## Computed effective hole mass and minimum direct gap for crystals of space group R3

For 7 crystals of space group R3, we calculated the effective hole mass and minimum direct gap. The calculations used PBEsol and were carried out in CP2K 2026.2. A separate method, PBE, was used to relax the structures first. Calculations like these cannot tell whether every one of these crystals can actually be made. Some of them exist only on paper.

| crystal | hole mass (mₑ) | minimum direct gap (eV) |
|---|---|---|
| LiTa2HO6 | 1.8 | 3.62 |
| Li2TaNbO6 | 1.9 | 3.53 |
| LiNb2HO6 | 1.8 | 3.22 |
| LuAl2BiO6 | 1.6 | 2.80 |
| Li2TiMoO6 | 2.1 | 2.77 |
| LiV2HO6 | 2.5 | 2.42 |
| LaYCr2O6 | 5.0 | 1.53 |

The effective hole mass spans a range from 1.6 mₑ for LuAl2BiO6 to 5.0 mₑ for LaYCr2O6. Look down the table, and a pattern appears. A larger effective hole mass generally goes with a smaller minimum direct gap. The tendency does not hold for Li2TaNbO6 and LuAl2BiO6. Of the two, Li2TaNbO6 has the larger effective hole mass, at 1.9 mₑ compared with 1.6 mₑ. But its minimum direct gap of 3.53 eV is larger than the 2.80 eV of LuAl2BiO6.